The table below lists the shear modulus, bulk modulus and density of 10 crystals of three elements, all calculated with HSE06 in the unnamed plane-wave code.

| crystal | shear modulus (GPa) | bulk modulus (GPa) | density (g/cm³) |
|---|---|---|---|
| TaAl10W (P312) | 100 | 127.96 | 5.63 |
| Y3Zn2Cu (P4/mmm) | 34 | 63.12 | 5.66 |
| NbMoSi4 (C2/m) | 163 | 206.42 | 6.01 |
| GaMoO4 (Cmmm) | 125 | 246.64 | 6.15 |
| ZrZnN2 (P3m1) | 92 | 194.98 | 6.26 |
| Ti3MoN4 (P-6m2) | 200 | 317.88 | 6.40 |
| ZrNbC2 (P-3m1) | 215 | 282.23 | 7.26 |
| SrPbO3 (cubic perovskite) | 71 | 134.26 | 7.61 |
| TaW2Mo3 (P4/mmm) | 139 | 289.79 | 14.55 |
| Ta2IrW (Heusler) | 134 | 282.86 | 18.79 |

On the whole, the bulk modulus is higher where the density is higher, although the trend is not strict. An example of an exception is provided by SrPbO3 and GaMoO4. The density is higher for SrPbO3 (7.61 g/cm³) than for GaMoO4 (6.15 g/cm³), but the bulk modulus is lower for SrPbO3, at 134.26 GPa against 246.64 GPa. Of all entries, Ta2IrW shows the highest density and TaAl10W the lowest.